Sheets that contain selenium: mean nearest-neighbour distance and band gap

Computed with PBEsol+D3(BJ) (GPAW): mean nearest-neighbour distance and band gap for 10 sheets that contain selenium.

```
crystal                               form  mean nearest-neighbour distance (Å)  band gap (eV)
SnPbSe2                       single layer                               2.7362           1.25
In2TeSe                       single layer                               2.7087           1.16
HgSnSe2                       single layer                               2.6574           0.33
Sn3Se2S4                      single layer                               2.5837           1.23
Al2TeSe                       single layer                               2.5353           1.38
AlGa5Te3Se3                   single layer                               2.4955           1.44
Ga2TeSe            turned 180°, Se over Te                               2.4877           0.95
GaSe         turned 180°, Se over a hollow                               2.4413           1.55
Ga2SeS                            4 layers                               2.3933           1.39
Al2SeS                            2 layers                               2.3699           1.55
```

The band gap averages 0.94 eV over the 3 crystals that contain tin and 1.35 eV over the rest. The band gap and the mean nearest-neighbour distance tend to move in opposite directions: larger band gap, smaller mean nearest-neighbour distance. An exception: SnPbSe2 has a larger band gap than Ga2TeSe (1.25 eV, 0.95 eV), and still its mean nearest-neighbour distance is larger (2.7362 Å, 2.4877 Å).